Summary of minimum direct gap and electron affinity for films with (110) faces that contain hydrogen

Calculated values of minimum direct gap and electron affinity are given below for 12 films with (110) faces that contain hydrogen. All calculations used HSE06 and were run in VASP. The geometries used here are those obtained from an earlier relaxation with PBEsol.

```
crystal          crystal structure                    film  minimum direct gap (eV)  electron affinity (eV)
Mg3HF5(110)                      –  10 Å, H at the surface                    6.174                   1.739
KHS(110)                    P2_1/m                   9.5 Å                    4.235                   1.128
NaHO(110)                   P2_1/m                   9.4 Å                    4.294                   1.241
LiH(110)                 rock salt                   9.9 Å                    3.946                   0.977
Cs2PtH2Br4(110)                  –   8 Å, H at the surface                    3.701                   2.610
CaHF(110)             half-Heusler                  11.5 Å                    5.153                   0.888
LiTeH(110)                  Pmc2_1                   7.4 Å                    3.705                   1.984
LiAlH4(110)                  P-43m                   8.5 Å                    5.346                   2.591
CaH2(110)                 fluorite                   5.7 Å                    2.501                   1.228
KH(110)                  rock salt                  15.9 Å                    3.864                   0.848
YbH2(110)                     Pnma                   7.4 Å                    3.673                   1.633
Ba2PtH6(110)                  Cmce                   5.4 Å                    2.940                   1.362
```

Comparing electron affinity with minimum direct gap across the table shows no obvious pattern. Cs2PtH2Br4(110) shows the largest electron affinity in the table, at 2.610 eV, whilst KH(110) shows the smallest, at 0.848 eV.